**Band gap and mean nearest-neighbour distance of crystals of two elements**

Calculated values of band gap and mean nearest-neighbour distance for 12 crystals of two elements are collected in the table. The calculations used rVV10 in the unnamed code.

```
crystal,band gap (eV),mean nearest-neighbour distance (Å)
CO2 (I-42d),7.60,1.408
C5Cl4 (P2_1/c),2.07,1.548
TaN (WC type),0.00,2.253
SiTe2 (CdI2 type),0.00,2.769
VSe2 (P6_3/mmc),0.00,2.526
NiSe2 (CdI2 type),0.00,2.434
ZnS (Cmcm),0.28,2.456
AlN (wurtzite),4.07,1.906
YIn (CsCl type),0.00,3.267
ThCo2 (P6/mmm),0.00,2.561
PbS (Cmcm),1.04,2.742
V2O5 (P2_1/m),1.45,1.710
```

The band gap and the mean nearest-neighbour distance tend to move in opposite directions: a crystal whose band gap is larger usually has a smaller mean nearest-neighbour distance. Compare PbS with TaN: PbS has the larger band gap, 1.04 eV against 0.00 eV, and still its mean nearest-neighbour distance (2.742 Å) is larger than that of TaN (2.253 Å).